### Crystals of space group P6/mmm: volume per atom and density

The table lists volume per atom and density for 9 crystals of space group P6/mmm, calculated with PBEsol+D3(BJ)+ATM in GPAW 26.7.0. Unlike the other columns, the mean atomic mass comes from the formula alone.

| crystal | mean atomic mass (u) | volume per atom (Å³) | density (g/cm³) |
|---|---|---|---|
| Hf | 178.49 | 20.83 | 14.2 |
| Ti | 47.87 | 15.74 | 5.0 |
| Fe2Ge | 61.44 | 12.04 | 8.5 |
| HfB2 | 66.70 | 9.60 | 11.5 |
| MgB2 | 15.31 | 9.28 | 2.7 |
| NbB2 | 38.18 | 8.91 | 7.1 |
| WB2 | 68.49 | 8.50 | 13.4 |
| TiB2 | 23.16 | 8.22 | 4.7 |
| CrB2 | 24.54 | 7.37 | 5.5 |

The density is highest for Hf, at 14.2 g/cm³, and lowest for MgB2, at 2.7 g/cm³. Crystals with a higher density mostly have a higher mean atomic mass. The trend does not hold for NbB2 and Ti. With 7.1 g/cm³ against 5.0 g/cm³, the density of NbB2 is higher, while its mean atomic mass, 38.18 u against 47.87 u, is lower. The larger volume per atom of Ti, 15.74 Å³ against 8.91 Å³ for NbB2, explains why it is less dense than NbB2 although its atoms are heavier.